## Calculated mean nearest-neighbour distance and density: crystals that contain indium

The table below lists the mean nearest-neighbour distance and density of 11 crystals that contain indium, calculated with SCAN in GPAW.

| crystal | structure | mean nearest-neighbour distance (Å) | density (g/cm³) |
|---|---|---|---|
| YIn3 | Cu3Au type | 3.25 | 7.445 |
| Mg3In | Cu3Au type | 3.15 | 3.536 |
| AlInAu | half-Heusler | 2.70 | 9.235 |
| GaInN2 | P3m1 | 2.01 | 6.528 |
| InF | rock salt | 2.73 | 5.454 |
| In2SbP | P-4m2 | 2.64 | 5.336 |
| ZrInNi2 | Heusler | 2.70 | 8.845 |
| TiInAu | half-Heusler | 2.70 | 9.814 |
| InCdPS | R3m | 2.52 | 4.768 |
| GaInTe2 | R-3m | 2.98 | 6.729 |
| In2SiF6 | Fm-3m | 2.00 | 4.071 |

The largest mean nearest-neighbour distance in the table belongs to YIn3 and the smallest mean nearest-neighbour distance to In2SiF6. If you sort the crystals by mean nearest-neighbour distance, the density column shows no clear pattern.